Crystals of the CdI2 type: shear modulus, elastic constant C33 and elastic constant C12

We calculated the shear modulus, elastic constant C33 and elastic constant C12 of 8 crystals of the CdI2 type with rev-vdW-DF2, using CP2K 2026.2. The results are listed below.

\begin{tabular}{lrrr}
\hline
crystal & shear modulus (GPa) & C33 (GPa) & C12 (GPa) \\
\hline
NbS2 & 35.4 & 57 & 34 \\
TiS2 & 31.3 & 49 & 31 \\
TaSe2 & 28.8 & 46 & 26 \\
HfO2 & 51.3 & 45 & 85 \\
TiSe2 & 25.1 & 42 & 25 \\
PtSe2 & 34.9 & 39 & 56 \\
SnS2 & 22.7 & 33 & 32 \\
ZrO2 & 37.9 & 3 & 80 \\
\hline
\end{tabular}

Of all entries, HfO2 has the highest elastic constant C12 (85 GPa) and TiSe2 the lowest elastic constant C12 (25 GPa). Crystals with a higher shear modulus mostly have a higher elastic constant C12 as well. TaSe2 and SnS2 go against this tendency. TaSe2 has the higher shear modulus (28.8 GPa against 22.7 GPa), yet its elastic constant C12 is lower: 26 GPa against 32 GPa. For the 3 entries that contain sulfur, the mean elastic constant C12 comes to 32 GPa. The other entries average 54 GPa.